Calculated minimum direct gap and effective hole mass for crystals that contain tin

For this exercise we calculated the minimum direct gap and effective hole mass of 11 crystals that contain tin with TPSS, using VASP, and collected the results in the table. Each crystal structure was first relaxed with PBE, and the calculations started from these geometries.

\begin{tabular}{lrrr}
\hline
crystal & structure & minimum direct gap (eV) & hole mass (mₑ) \\
\hline
SrTi2SnO6 & Amm2 & 1.86 & 1.5 \\
Ba3ZrSnPbO9 & Amm2 & 1.18 & 1.2 \\
Sr2HfSnO6 & P4/m & 3.86 & 1.1 \\
SiSnSe4 & P2 & 1.12 & 1.1 \\
Si5SnC6 & Cm & 2.33 & 0.7 \\
HfSnPb2O6 & Pmm2 & 2.37 & 0.7 \\
TiSnPb2O6 & Pmm2 & 2.00 & 0.6 \\
Si5SnC6 & P3m1 & 2.36 & 0.6 \\
TiSnPb2O6 & P4/mmm & 2.26 & 0.5 \\
GeSnC14 & P-4m2 & 1.85 & 0.4 \\
Si14GeSn & P-4m2 & 0.39 & 0.2 \\
\hline
\end{tabular}

The effective hole mass is largest for SrTi2SnO6, at 1.5 mₑ, and smallest for Si14GeSn, at 0.2 mₑ. The minimum direct gap does not follow the effective hole mass in any recognisable way in this set.